**Computed electron affinity, ionisation energy and minimum direct gap for films that contain sulfur**

The table below lists the electron affinity, ionisation energy and minimum direct gap of 8 films that contain sulfur, all calculated with LDA in GPAW. Before these calculations, HSE06 relaxes the crystal structures.

```
crystal,crystal structure,film,electron affinity (eV),ionisation energy (eV),minimum direct gap (eV)
MgS(11-20),wurtzite,6.0 Å,3.394,6.398,3.0
ZnAlPS(11-20),R3m,13.4 Å,4.186,5.966,2.0
Ba2SrS3(001),Immm,13.2 Å,2.118,4.000,1.9
Sc2TeS2(010),Immm,5.1 Å,4.257,5.863,1.8
Bi2SO2(001),Pnnm,7.6 Å,3.447,5.020,1.6
Cu2SiS3(110),Cmc2_1,16.3 Å,4.011,5.460,1.6
CdHgS2(100),Pna2_1,3.6 Å,4.317,5.763,1.4
AgSbS(100),Pnma,12.3 Å,4.601,4.923,0.5
```

Where the electron affinity is larger, the minimum direct gap tends to be smaller. Compare ZnAlPS(11-20) with Bi2SO2(001). The electron affinity is larger for ZnAlPS(11-20), 4.186 eV against 3.447 eV, and still the minimum direct gap of ZnAlPS(11-20) is larger: 2.0 eV against 1.6 eV.